# Band gap and electron affinity in films that contain nitrogen

Using SIESTA 5.4.2 and the WC method, we computed the band gap and electron affinity for 6 films that contain nitrogen, and the table gathers them in one place. The crystal structures used here had been relaxed beforehand with a different method, LDA.

```
crystal	crystal structure	film	band gap (eV)	electron affinity (eV)
GaN(110)	–	8 Å, Ga at the surface	1.688	3.952
Al2Ga3N5(110)	–	8 Å, Al at the surface	1.679	3.605
Li2TaNbN4(010)	C2/m	6.1 Å	1.544	2.726
MgGeN2(100)	Pna2_1	13.7 Å	1.493	3.109
Ga3B2N5(110)	–	8 Å, B at the surface	1.280	4.690
ScInN2(010)	C2/m	6.4 Å	0.345	3.792
```

Of all the crystals in the table, GaN(110) has the largest band gap, at 1.688 eV, and ScInN2(010) has the smallest, at 0.345 eV. Knowing the electron affinity of a crystal here tells us little about its band gap. Of the crystals in the table, 3 contain gallium. Their mean band gap is 1.549 eV, against 1.127 eV for the others.